## A table of Poisson's ratio, longitudinal speed of sound, transverse speed of sound and elastic constant C33 for crystals with the wurtzite structure

Using SIESTA 5.4.2 with AM05, we calculated the Poisson's ratio, longitudinal speed of sound, transverse speed of sound and elastic constant C33 of 11 crystals with the wurtzite structure. The results are tabulated here.

| crystal | Poisson's ratio | longitudinal speed of sound (km/s) | transverse speed of sound (km/s) | C33 (GPa) |
|---|---|---|---|---|
| CdTe | 0.345 | 3.05 | 1.5 | 61.4 |
| AlN | 0.251 | 10.52 | 6.1 | 355.8 |
| AlSb | 0.266 | 4.71 | 2.7 | 110.5 |
| CdSe | 0.361 | 3.56 | 1.7 | 78.8 |
| CdS | 0.365 | 4.08 | 1.9 | 85.7 |
| GaN | 0.259 | 7.28 | 4.1 | 369.6 |
| InN | 0.320 | 5.24 | 2.7 | 191.5 |
| InP | 0.284 | 4.78 | 2.6 | 126.2 |
| GaAs | 0.237 | 4.87 | 2.9 | 148.3 |
| GaSb | 0.240 | 4.09 | 2.4 | 110.3 |
| BSb | 0.159 | 5.94 | 3.8 | 255.7 |

A higher longitudinal speed of sound mostly goes with a higher elastic constant C33, though not in every case. This does not hold for AlN and GaN: AlN has the higher longitudinal speed of sound (10.52 km/s against 7.28 km/s), but its elastic constant C33 is lower (355.8 GPa against 369.6 GPa).